Volume per atom, formation energy, minimum optical phonon frequency and maximum zone-centre phonon frequency without LO shift of crystals of space group P4/mmm

Each row gives one of 9 crystals of space group P4/mmm, with the volume per atom, formation energy, minimum optical phonon frequency and maximum zone-centre phonon frequency without LO shift calculated with MACE-MPA-0 in MACE 0.3.16.

```
crystal    volume per atom (Å³)  formation energy (eV/atom)  min. optical phonon at Γ (cm⁻¹)  max. phonon at Γ, no LO shift (cm⁻¹)
NbCoRu2                    14.0                       -0.11                             88.3                                 191.7
Al3FeCo4                   11.7                       -0.45                            166.2                                 352.5
Li2Hf2O5                   13.7                       -2.91                           -210.8                                 781.7
YAlBi2O6                   13.8                       -1.97                           -279.3                                 804.1
Sc2AlGaN4                  10.5                       -1.18                             76.7                                 670.1
Ba2NbAlO6                  13.4                       -2.96                             61.0                                 631.1
InPbO2                     17.0                       -1.00                           -240.9                                 111.2
HfTaSiC                    14.8                       -0.24                           -110.0                                 425.9
TiAl2Co                    14.0                       -0.49                            172.4                                 330.9
```

- The formation energy mostly falls as the maximum zone-centre phonon frequency without LO shift rises across the table.
- One exception is HfTaSiC. It has a higher maximum zone-centre phonon frequency without LO shift than InPbO2, 425.9 cm⁻¹ against 111.2 cm⁻¹, but a higher formation energy, -0.24 eV/atom against -1.00 eV/atom.
- Crystals that contain oxygen, 4 in number, average -2.21 eV/atom in formation energy. The remaining ones average -0.49 eV/atom.
- The highest formation energy is found for NbCoRu2 and the lowest for Ba2NbAlO6, with -0.11 eV/atom and -2.96 eV/atom.

Imaginary phonon frequencies are listed here as negative numbers. Where one occurs, the structure is not stable in the form considered. Such calculations leave open whether all of these crystals can be made. Several are known only on paper.